Calculated defect formation energy and density of states near the Fermi level for point defects in crystals that contain silicon

This table covers 10 point defects in crystals that contain silicon. For each crystal it gives defect formation energy and density of states near the Fermi level. The values come from PBEsol calculations run in Quantum ESPRESSO 7.5.

<table>
<tr><th>crystal</th><th>crystal structure</th><th>defect</th><th>defect formation energy (eV)</th><th>DOS within 0.4 eV of the Fermi level (states/eV per atom)</th></tr>
<tr><td>BaSi2</td><td>P6/mmm</td><td>Si interstitial, cell of 37 atoms</td><td>4.102</td><td>0.52</td></tr>
<tr><td>FePtSi4</td><td>R-3m</td><td>Si vacancy (3-fold site), cell of 23 atoms</td><td>2.393</td><td>0.47</td></tr>
<tr><td>ZrTiSi2</td><td>P2_1/m</td><td>Zr vacancy, cell of 31 atoms</td><td>3.971</td><td>0.45</td></tr>
<tr><td>Pt2Si</td><td>P31m</td><td>Pt-on-Si antisite (site 2 of 2), cell of 27 atoms</td><td>4.906</td><td>0.43</td></tr>
<tr><td>CoNiSi4</td><td>R-3m</td><td>Si vacancy (4-fold site), cell of 23 atoms</td><td>2.298</td><td>0.32</td></tr>
<tr><td>TaWMo2Si8</td><td>Pmmm</td><td>Ta-on-Si antisite (next to 4 Mo, 5 Si and 1 Ta), cell of 24 atoms</td><td>2.558</td><td>0.25</td></tr>
<tr><td>Pd4SiGe</td><td>P-6</td><td>Ge-on-Si antisite (site 2 of 2), cell of 36 atoms</td><td>0.703</td><td>0.22</td></tr>
<tr><td>Si4Ge3C</td><td>R3m</td><td>Si vacancy (site 3 of 4), cell of 31 atoms</td><td>1.343</td><td>0.20</td></tr>
<tr><td>WSi2</td><td>I4/mmm</td><td>O interstitial, cell of 28 atoms</td><td>1.893</td><td>0.19</td></tr>
<tr><td>SiGe2Pb</td><td>P3m1</td><td>Pb-on-Ge antisite (next to 3 Ge and 1 Si), cell of 36 atoms</td><td>0.562</td><td>0.17</td></tr>
</table>

Sorting by density of states near the Fermi level gives a rough picture of the defect formation energy. Crystals with a higher density of states near the Fermi level mostly also have a higher defect formation energy. The tendency does not hold for every pair. For the Si vacancy in FePtSi4, the density of states near the Fermi level is higher than for the Pt-on-Si antisite in Pt2Si (0.47 states/eV per atom and 0.43 states/eV per atom), but the defect formation energy is lower (2.393 eV and 4.906 eV). The defects considered here are neutral. Atoms removed or added are exchanged with the pure elements.